Calculated work function and density of states near the Fermi level of films with (110) faces

We computed the work function and density of states near the Fermi level of 14 films with (110) faces with PBE in GPAW. The values are listed below.

```
crystal	crystal structure	film	work function (eV)	DOS within 0.2 eV of the Fermi level (states/eV per atom)
Li2PtSb(110)	F-43m	9.0 Å	3.99	0.29
AlPt(110)	CsCl type	10.9 Å	4.81	0.40
Al2Ni3Si(110)	–	12 Å, Si at the surface	4.91	0.41
AlCo(110)	–	8 Å, Al at the surface	4.87	0.73
FeNi3B2(110)	Fmm2	5.4 Å	4.60	0.86
TiAl(110)	P4/mmm	14.0 Å	4.04	0.99
ZnFeCo2(110)	P4/mmm	8.1 Å	4.80	1.00
VNiPd(110)	Imm2	10.8 Å	4.80	1.03
BeCo(110)	CsCl type	9.2 Å	4.95	1.06
TiNiWMo(110)	F-43m	8.7 Å	4.58	1.16
AlCoNi(110)	half-Heusler	9.7 Å	4.57	1.33
NiCuRu(110)	I4mm	9.1 Å	4.71	1.47
CoRu2Sn(110)	Heusler	4.4 Å	4.54	1.55
Ni5Pt(110)	Pmmm	6.3 Å	5.12	1.82
```

No clear trend links the work function to the density of states near the Fermi level in this table. The density of states near the Fermi level is highest for Ni5Pt(110) (1.82 states/eV per atom) and lowest for Li2PtSb(110) (0.29 states/eV per atom).